## Formation energy and volume per atom for a set of crystals that contain aluminium

The table lists 18 crystals that contain aluminium. For each one it gives the formation energy and volume per atom. All values were calculated with MACE-MPA-0+D3(BJ) in MACE 0.3.16.

| crystal | structure | formation energy (eV/atom) | volume per atom (Å³) |
|---|---|---|---|
| AlGa4As5 | I-4m2 | -0.342 | 22.8 |
| AlGa2As3 | P-4m2 | -0.356 | 22.8 |
| LiAlCd2Te4 | I-42m | -0.508 | 31.9 |
| AlAgSe2 | P3m1 | -0.545 | 21.0 |
| AlIn2Se3 | P1 | -0.559 | 28.5 |
| AlGaSe3 | R32 | -0.627 | 20.7 |
| AlGaBN3 | Cm | -0.649 | 9.2 |
| AlGaSeS | P3m1 | -0.716 | 23.3 |
| ZnAl6SiN8 | Pm | -1.362 | 10.5 |
| YScAl2N4 | P4mm | -1.477 | 11.0 |
| AlInO3 | R-3 | -2.481 | 10.6 |
| CdAl2O4 | spinel | -2.644 | 10.6 |
| AlGaO3 | R3 | -2.663 | 9.2 |
| SrAl2SnO6 | I-42m | -2.670 | 10.4 |
| ZrAl2PbO6 | I-42m | -2.783 | 10.6 |
| LiAlO2 | I4_1/amd | -2.937 | 7.8 |
| Al3GaO6 | R3 | -2.964 | 8.9 |
| LaAlO3 | I4/mcm | -3.583 | 10.9 |

AlGa4As5 has the highest formation energy in the table, at -0.342 eV/atom. LaAlO3 has the lowest, at -3.583 eV/atom. There is a clear trend. A larger volume per atom tends to come with a higher formation energy. A few crystals may break it. Not every crystal fits. LaAlO3 has a larger volume per atom than AlGaBN3, 10.9 Å³ against 9.2 Å³. Yet its formation energy is lower, -3.583 eV/atom against -0.649 eV/atom. Group the crystals by whether they contain oxygen. The 8 that do have a mean formation energy of -2.841 eV/atom. The others have -0.714 eV/atom. By volume per atom, ZnAl6SiN8 and ZrAl2PbO6 are almost twins, at 10.5 Å³ and 10.6 Å³. By formation energy they are not. It is -1.362 eV/atom for ZnAl6SiN8 and -2.783 eV/atom for ZrAl2PbO6.